The table lists the transverse speed of sound, Poisson's ratio, density and longitudinal speed of sound of 9 crystals of space group Amm2. All values were calculated with PET-OMat-S in UPET 0.3.1.

| crystal | transverse speed of sound (km/s) | Poisson's ratio | density (g/cm³) | longitudinal speed of sound (km/s) |
|---|---|---|---|---|
| TiNb2CN2 | 4.89 | 0.24 | 6.947 | 8.36 |
| Co4Ru2WMo | 3.32 | 0.28 | 11.966 | 6.00 |
| Al5CoNi2PtRu | 3.01 | 0.32 | 7.861 | 5.82 |
| Th3Co3SnPb2 | 1.88 | 0.32 | 11.802 | 3.64 |
| Ni2CuSn | 2.35 | 0.34 | 9.334 | 4.82 |
| GaInCd4Ag2Se8 | 1.70 | 0.35 | 5.372 | 3.49 |
| TaNb4W2Mo3 | 2.41 | 0.36 | 11.780 | 5.11 |
| Pd5PtSi2Ge | 2.06 | 0.37 | 10.560 | 4.57 |
| Pd5PtGe3 | 1.80 | 0.39 | 11.209 | 4.22 |

The largest value of the density is 11.966 g/cm³, for Co4Ru2WMo. The smallest is 5.372 g/cm³, for GaInCd4Ag2Se8. In this table, the density does not follow the transverse speed of sound in any clear way.